Crystals that contain silicon: minimum direct gap and volume per atom

Listed are 8 crystals that contain silicon with their minimum direct gap and volume per atom, as calculated with PBE+U in Quantum ESPRESSO 7.5. The mean atomic mass is derived from the formula rather than computed.

| crystal | minimum direct gap (eV) | mean atomic mass (u) | volume per atom (Å³) |
|---|---|---|---|
| HfSiO4 (F-43m) | 4.712 | 45.10 | 23.51 |
| Si2N2O (Cmc2_1) | 4.931 | 20.04 | 12.19 |
| SnSiO4 (Cmmm) | 1.839 | 35.13 | 10.21 |
| HfSiO4 (Cmmm) | 1.893 | 45.10 | 10.42 |
| ZrSiO4 (F-43m) | 4.888 | 30.55 | 23.75 |
| ZrSiO4 (Cmmm) | 1.436 | 30.55 | 10.54 |
| SnSiO4 (F-43m) | 2.796 | 35.13 | 22.80 |
| TiSiO4 (F-43m) | 4.420 | 23.32 | 21.08 |

The volume per atom is largest for ZrSiO4 (F-43m), at 23.75 Å³, and smallest for SnSiO4 (Cmmm), at 10.21 Å³. In most cases, the minimum direct gap increases as the volume per atom does. Against this tendency, HfSiO4 (F-43m) has a larger volume per atom than Si2N2O (23.51 Å³ against 12.19 Å³) and still a smaller minimum direct gap (4.712 eV against 4.931 eV). Along TiSiO4 21.08 Å³, ZrSiO4 (F-43m) 23.75 Å³, HfSiO4 (F-43m) 23.51 Å³, where only one element changes down its group, the volume per atom shows no consistent trend.